Computed band gaps across crystals of space group C2/m that contain fluorine

We report the band gaps of 7 crystals of space group C2/m that contain fluorine. The values were obtained from r2SCAN calculations in the unnamed code. Structural relaxation was carried out earlier with a separate method, PBE. The mean atomic mass follows from the formula alone and does not come from the calculations.

```
crystal     mean atomic mass (u)  band gap (eV)
K2AuF4                      50.2           0.00
K2AgF4                      37.4           0.00
MnGa2FeF10                  31.4           1.38
K2CuF4                      31.1           1.20
K2MgMnF6                    27.1           3.53
Na2MnFeF6                   27.1           1.14
Na2CrFeF6                   26.8           0.00
```

The 3 crystals that contain manganese have a mean band gap of 2.02 eV, compared with 0.30 eV for the others. The mean atomic mass does not follow the band gap in any clear way here.